Shear modulus and elastic constant C33 across crystals of space group P3m1, computed values

Each of the 14 crystals of space group P3m1 in the table was calculated with PET-OMAD-S in UPET, and the columns give the shear modulus and elastic constant C33 that came out.

| crystal | shear modulus (GPa) | C33 (GPa) |
|---|---|---|
| Zr3Hf3Al6C10 | 147.6 | 350.42 |
| TaSi7C8 | 124.9 | 487.50 |
| HfWC | 102.3 | 406.28 |
| TiMoC | 70.4 | 370.75 |
| ScGa2In3N6 | 56.2 | 252.55 |
| HfGeSnC | 41.4 | 229.76 |
| Al3Ga3Sb2As4 | 33.2 | 118.90 |
| Zn5CdS6 | 29.6 | 141.04 |
| Zn5CdSe6 | 25.0 | 116.53 |
| In6Sb2AsP3 | 22.6 | 97.19 |
| Zn5CdTe6 | 21.2 | 92.27 |
| In3Sb2P | 20.7 | 87.07 |
| Cd4TeSe2S | 15.0 | 83.39 |
| CsAu3IN | 6.0 | 10.72 |

If you compare two crystals from the table, the one with the higher elastic constant C33 usually also has the higher shear modulus. The tendency does not hold for HfWC and Zr3Hf3Al6C10. The elastic constant C33 of HfWC is higher, 406.28 GPa compared with 350.42 GPa, but its shear modulus, 102.3 GPa, is lower than that of Zr3Hf3Al6C10, 147.6 GPa. A clear example of a group trend is Zn5CdS6 29.6 GPa, Zn5CdSe6 25.0 GPa, Zn5CdTe6 21.2 GPa: one element moves down its group, and with each step the shear modulus goes down.